Each row of the table belongs to one of 18 point defects in crystals that contain tin and gives distance to the site's neighbours and density of states near the Fermi level, calculated with r2SCAN in the unnamed code.

```json
[
  {"crystal": "ScAgSn", "crystal structure": "P-62m", "defect": "16.7% Pb", "mean distance to neighbours (Å)": 3.23, "DOS within 0.4 eV of the Fermi level (states/eV per atom)": 0.506},
  {"crystal": "CuAg5Sn2", "crystal structure": "Pm", "defect": "12.5% Pb", "mean distance to neighbours (Å)": 3.02, "DOS within 0.4 eV of the Fermi level (states/eV per atom)": 0.252},
  {"crystal": "CuAg2Sn", "crystal structure": "Pmm2", "defect": "25% Au", "mean distance to neighbours (Å)": 2.95, "DOS within 0.4 eV of the Fermi level (states/eV per atom)": 0.250},
  {"crystal": "La3SnO3", "crystal structure": "C2/m", "defect": "As-doped, cell of 28 atoms", "mean distance to neighbours (Å)": 2.87, "DOS within 0.4 eV of the Fermi level (states/eV per atom)": 0.192},
  {"crystal": "In3Au4Sn3", "crystal structure": "P3m1", "defect": "8.33% Pt", "mean distance to neighbours (Å)": 2.79, "DOS within 0.4 eV of the Fermi level (states/eV per atom)": 0.337},
  {"crystal": "Ge2SnPb", "crystal structure": "Pmm2", "defect": "12.5% In", "mean distance to neighbours (Å)": 2.76, "DOS within 0.4 eV of the Fermi level (states/eV per atom)": 0.189},
  {"crystal": "IrSn2", "crystal structure": "fluorite", "defect": "Sb-doped, cell of 24 atoms", "mean distance to neighbours (Å)": 2.74, "DOS within 0.4 eV of the Fermi level (states/eV per atom)": 0.393},
  {"crystal": "CoSn2", "crystal structure": "I4/mcm", "defect": "Fe-doped, cell of 24 atoms", "mean distance to neighbours (Å)": 2.71, "DOS within 0.4 eV of the Fermi level (states/eV per atom)": 0.553},
  {"crystal": "SiSn2Pb", "crystal structure": "P2_1/m", "defect": "As-doped, cell of 32 atoms", "mean distance to neighbours (Å)": 2.69, "DOS within 0.4 eV of the Fermi level (states/eV per atom)": 0.139},
  {"crystal": "Sn", "crystal structure": "diamond", "defect": "6.25% Fe", "mean distance to neighbours (Å)": 2.66, "DOS within 0.4 eV of the Fermi level (states/eV per atom)": 0.291},
  {"crystal": "CuSn", "crystal structure": "NiAs type", "defect": "Ga-doped, cell of 32 atoms", "mean distance to neighbours (Å)": 2.62, "DOS within 0.4 eV of the Fermi level (states/eV per atom)": 0.278},
  {"crystal": "Si2Sn", "crystal structure": "C2/m", "defect": "8.33% As", "mean distance to neighbours (Å)": 2.59, "DOS within 0.4 eV of the Fermi level (states/eV per atom)": 0.141},
  {"crystal": "Si3Ge2Sn2C3", "crystal structure": "R3m", "defect": "12.5% In", "mean distance to neighbours (Å)": 2.46, "DOS within 0.4 eV of the Fermi level (states/eV per atom)": 0.093},
  {"crystal": "SiGe6Sn", "crystal structure": "R3m", "defect": "Al-doped, cell of 32 atoms", "mean distance to neighbours (Å)": 2.46, "DOS within 0.4 eV of the Fermi level (states/eV per atom)": 0.118},
  {"crystal": "Si5Ge5SnC", "crystal structure": "Pm", "defect": "Al-doped, cell of 24 atoms", "mean distance to neighbours (Å)": 2.40, "DOS within 0.4 eV of the Fermi level (states/eV per atom)": 0.104},
  {"crystal": "Si2GeSnC2", "crystal structure": "P3m1", "defect": "25% Ga", "mean distance to neighbours (Å)": 2.29, "DOS within 0.4 eV of the Fermi level (states/eV per atom)": 0.100},
  {"crystal": "Si3GeSn2C4", "crystal structure": "P3m1", "defect": "B-doped, cell of 40 atoms", "mean distance to neighbours (Å)": 2.10, "DOS within 0.4 eV of the Fermi level (states/eV per atom)": 0.046},
  {"crystal": "GeSn2C", "crystal structure": "Cm", "defect": "Al-doped, cell of 36 atoms", "mean distance to neighbours (Å)": 2.01, "DOS within 0.4 eV of the Fermi level (states/eV per atom)": 0.081}
]
```

Fe-doped CoSn2 shows the highest density of states near the Fermi level here (0.553 states/eV per atom), B-doped Si3GeSn2C4 the lowest (0.046 states/eV per atom). As a rule, a larger distance to the site's neighbours goes with a higher density of states near the Fermi level in this table. Compare CuAg5Sn2 with 12.5% Pb with Fe-doped CoSn2: CuAg5Sn2 with 12.5% Pb has the larger distance to the site's neighbours, 3.02 Å against 2.71 Å, and still its density of states near the Fermi level (0.252 states/eV per atom) is lower than that of Fe-doped CoSn2 (0.553 states/eV per atom). In CuAg2Sn with 25% Au versus Sb-doped IrSn2 the tendency breaks down too. Although CuAg2Sn with 25% Au has the larger distance to the site's neighbours, at 2.95 Å against 2.74 Å, the density of states near the Fermi level of CuAg2Sn with 25% Au (0.250 states/eV per atom) is lower than that of Sb-doped IrSn2 (0.393 states/eV per atom). With a distance to the site's neighbours of 2.76 Å and 2.74 Å, Ge2SnPb with 12.5% In and Sb-doped IrSn2 are close, but their density of states near the Fermi level differs clearly, 0.189 states/eV per atom against 0.393 states/eV per atom.